### Distance to the site's neighbours, maximum gap near the Fermi level and change in volume per atom for hydrogen-doped crystals

I ran PBEsol calculations in the unnamed plane-wave code for 11 hydrogen-doped crystals, and the table gives the resulting distance to the site's neighbours, maximum gap near the Fermi level and change in volume per atom.

| crystal | crystal structure | defect | mean distance to neighbours (Å) | max. gap near the Fermi level (eV) | change in volume (%) |
|---|---|---|---|---|---|
| TaNbO5 | Pm | H-doped, cell of 28 atoms | 1.958 | 1.99 | −0.6 |
| TiO2 | I4_1/amd | H-doped, cell of 30 atoms | 2.039 | 2.26 | −0.1 |
| Ta3NbO10 | Amm2 | H-doped, cell of 28 atoms | 1.940 | 2.85 | 0.2 |
| SiO2 | C2/c | H-doped, cell of 36 atoms | 1.765 | 3.42 | 1.4 |
| MgF2 | rutile | H-doped, cell of 24 atoms | 1.973 | 5.89 | −0.3 |
| La2O3 | P-3m1 | H-doped, cell of 45 atoms | 2.425 | 3.68 | −0.1 |
| Cs2O | Pnnm | H-doped, cell of 24 atoms | 2.949 | 0.32 | 10.3 |
| CaO | rock salt | H-doped, cell of 54 atoms | 2.482 | 3.60 | 0.2 |
| ThO2 | fluorite | H-doped, cell of 24 atoms | 2.432 | 4.02 | 0.0 |
| HfO2 | Pca2_1 | H-doped, cell of 24 atoms | 2.195 | 3.37 | −0.4 |
| BeO | P4_2/mnm | H-doped, cell of 64 atoms | 1.728 | 5.26 | 0.6 |

At the upper end of the distance to the site's neighbours values is H-doped Cs2O with 2.949 Å. At the lower end is H-doped BeO with 1.728 Å. Within this table, knowing the distance to the site's neighbours of a crystal tells one little about its maximum gap near the Fermi level. H-doped Ta3NbO10 and H-doped MgF2 are practically equal in distance to the site's neighbours (1.940 Å, 1.973 Å) yet differ clearly in maximum gap near the Fermi level (2.85 eV, 5.89 eV).